Calculated volume per atom and density of elemental crystals

Values of volume per atom and density for 11 elemental crystals are given below. They were calculated with the unnamed plane-wave code at the PBE level.

```
crystal	volume per atom (Å³)	density (g/cm³)
Pb (Cmmm)	35.65	9.7
Cd (Im-3m)	29.08	6.4
As (I2_13)	24.51	5.1
Ge (Pmmm)	22.22	5.4
Cl (bcc)	21.60	2.7
W (I4_1/amd)	17.61	17.3
Re (fcc)	15.01	20.6
Mn (I4/mmm)	12.29	7.4
Mn (hcp)	10.71	8.5
B (P-4m2)	9.43	1.9
C (I-4m2)	6.50	3.1
```

We find no clear trend of the density with the volume per atom in this set. The density follows from two numbers: the mean atomic mass in u and the volume per atom in Å³. Divide the first by the second and multiply by 1.6605. The result is in g/cm³.